## Calculated volume per atom and density of crystals that contain tin

This table contains volume per atom and density of 9 crystals that contain tin. The values come from PBE calculations run in VASP 6.6.1. The mean atomic mass follows directly from the composition and is not a calculation result.

```
crystal   structure  mean atomic mass (u)  volume per atom (Å³)  density (g/cm³)
SnH            R-3m                 59.86                 15.45              6.4
SnO            Pmmn                 67.35                 18.94              5.9
IrSn3      P6_3/mmc                137.09                 26.41              8.6
GeSn      CsCl type                 95.67                 23.47              6.8
Sn5PbS6      P4/mmm                 82.76                 25.37              5.4
Sn2As3       P6/mmm                 92.44                 28.71              5.3
Sn2H3Br       P-4m2                 53.39                 19.25              4.6
Be3SnCl2     P6/mmm                 36.11                 19.70              3.0
Sn5H          P-6m2                 99.09                 24.82              6.6
```

Sn2As3 has the largest volume per atom, at 28.71 Å³. SnH has the smallest, at 15.45 Å³. The data show a tendency for mean atomic mass to increase with volume per atom: entries with a larger volume per atom mostly have a higher mean atomic mass.

Compared with GeSn, Sn5PbS6 has a larger volume per atom (25.37 Å³ against 23.47 Å³) but a lower mean atomic mass (82.76 u against 95.67 u), contrary to the tendency. The 3 crystals that contain hydrogen have a mean volume per atom of 19.84 Å³. For the others the mean is 23.77 Å³. With PBE, volumes are usually slightly overestimated and densities correspondingly slightly underestimated.